### Crystals of space group R-3m: formation energy, elastic constant C13, elastic constant C44 and elastic constant C11

Calculated formation energy, elastic constant C13, elastic constant C44 and elastic constant C11 are given for 7 crystals of space group R-3m, using MACE-MPA-0+D3(BJ) as implemented in MACE.

```
crystal	formation energy (eV/atom)	C13 (GPa)	C44 (GPa)	C11 (GPa)
Y2Te2S	-1.535	7.4	1	52
La2GeI2	-1.497	12.4	9	54
Li7Ag2N3	-0.337	18.2	21	133
Li7Cu2N3	-0.424	20.1	20	139
Li7Au2N3	-0.418	36.2	27	142
Si4BiSb3O14	-2.085	169.0	82	350
Si5PbN8	-0.603	100.2	151	536
```

We find the lowest formation energy for Si4BiSb3O14, -2.085 eV/atom, and the highest for Li7Ag2N3, -0.337 eV/atom. Across these crystals, elastic constant C44 does not follow formation energy in any evident way.